Notes on maximum gap near the Fermi level and outward shift of the neighbours in point defects in crystals that contain gallium

Below are 6 point defects in crystals that contain gallium with their maximum gap near the Fermi level and outward shift of the neighbours. All values were calculated in the unnamed code at the r2SCAN level.

| crystal | crystal structure | defect | max. gap near the Fermi level (eV) | mean outward shift of neighbours (Å) |
|---|---|---|---|---|
| GaInP2 | P3m1 | In-on-P antisite (next to 3 Ga and 1 In), cell of 36 atoms | 0.506 | 0.178 |
| AlGa2In3P6 | P31m | In-on-P antisite (next to 1 Al and 3 In), cell of 36 atoms | 0.239 | 0.172 |
| GaIn5Se6 | – | Ga-on-Se antisite (site 5 of 6), sheet, cell of 36 atoms | 0.693 | 0.163 |
| ScGaCu2O4 | P-3m1 | Cu vacancy, cell of 31 atoms | 1.567 | 0.080 |
| Ga3PO7 | R3m | O vacancy (3-fold site), cell of 32 atoms | 3.352 | 0.031 |
| Ga2Ag2Te3S | C2 | Ga vacancy, cell of 31 atoms | 0.916 | −0.146 |

On the whole, crystals with a larger outward shift of the neighbours have a smaller maximum gap near the Fermi level, though not without exception. The trend fails for the In-on-P antisite in GaInP2 and the In-on-P antisite in AlGa2In3P6. Although the outward shift of the neighbours of the In-on-P antisite in GaInP2 is larger (0.178 Å, against 0.172 Å), its maximum gap near the Fermi level is larger, at 0.506 eV against 0.239 eV. Taking only the 3 crystals that contain indium gives a mean maximum gap near the Fermi level of 0.479 eV. All other entries give 1.945 eV.